Using LDA in GPAW, we computed the density of states near the Fermi level, Fermi velocity, maximum zone-centre phonon frequency without LO shift and lattice parameter c of 6 crystals with the hcp structure. The table summarizes these results.

<table>
<tr><th>crystal</th><th>DOS within 0.2 eV of the Fermi level (states/eV per atom)</th><th>mean Fermi velocity (×10⁵ m/s)</th><th>max. phonon at Γ, no LO shift (cm⁻¹)</th><th>c (Å)</th></tr>
<tr><td>V</td><td>1.64</td><td>3.463</td><td>340.9</td><td>4.616</td></tr>
<tr><td>Rh</td><td>1.57</td><td>4.015</td><td>258.1</td><td>4.308</td></tr>
<tr><td>Os</td><td>0.56</td><td>8.189</td><td>224.6</td><td>4.275</td></tr>
<tr><td>Au</td><td>0.30</td><td>12.933</td><td>153.1</td><td>4.783</td></tr>
<tr><td>Cd</td><td>0.20</td><td>14.851</td><td>96.4</td><td>5.588</td></tr>
<tr><td>Tl</td><td>0.41</td><td>11.942</td><td>91.8</td><td>5.389</td></tr>
</table>

- In most cases, the crystals with a higher density of states near the Fermi level also have a higher maximum zone-centre phonon frequency without LO shift.
- The trend does not hold for Tl and Au. Tl has a density of states near the Fermi level of 0.41 states/eV per atom, which is higher than the 0.30 states/eV per atom of Au. Its maximum zone-centre phonon frequency without LO shift of 91.8 cm⁻¹ is still lower than the 153.1 cm⁻¹ of Au.
- The maximum zone-centre phonon frequency without LO shift spans from 91.8 cm⁻¹ for Tl to 340.9 cm⁻¹ for V.